The table lists the electron affinity and ionisation energy of 13 sheets that contain selenium, calculated with PBE+D3 in VASP 6.6.1. The geometries used here come from an earlier relaxation with PBE+D3(BJ).

| crystal | form | electron affinity (eV) | ionisation energy (eV) |
|---|---|---|---|
| BiSb3Te4Se2 | 2 layers | 4.37 | 4.8 |
| AlAuSe2 | 2 layers | 4.27 | 4.8 |
| Ga2TeSe | 2 layers | 3.93 | 4.9 |
| Sb2Se3 | 3 layers | 4.23 | 5.0 |
| InCuP2Se6 | single layer | 4.38 | 5.0 |
| GaSe | 4 layers | 4.10 | 5.2 |
| Sb4Se3S3 | 3 layers | 4.98 | 5.2 |
| Bi2Te2Se | single layer | 4.44 | 5.4 |
| InSe | parallel, Se over In | 4.56 | 5.6 |
| GeSnSe4 | 2 layers | 5.67 | 5.7 |
| In3Se2S | 2 layers | 4.57 | 5.7 |
| GaInSeS | single layer | 4.47 | 5.8 |
| MgSbSe3 | 3 layers | 4.95 | 5.9 |

Sorting by electron affinity shows a tendency: a larger electron affinity is usually paired with a higher ionisation energy. Sb4Se3S3 departs from the tendency relative to GaInSeS: a larger electron affinity (4.98 eV against 4.47 eV) with a lower ionisation energy (5.2 eV against 5.8 eV). The 3 crystals that contain tellurium have a mean ionisation energy of 5.0 eV. The others average 5.4 eV.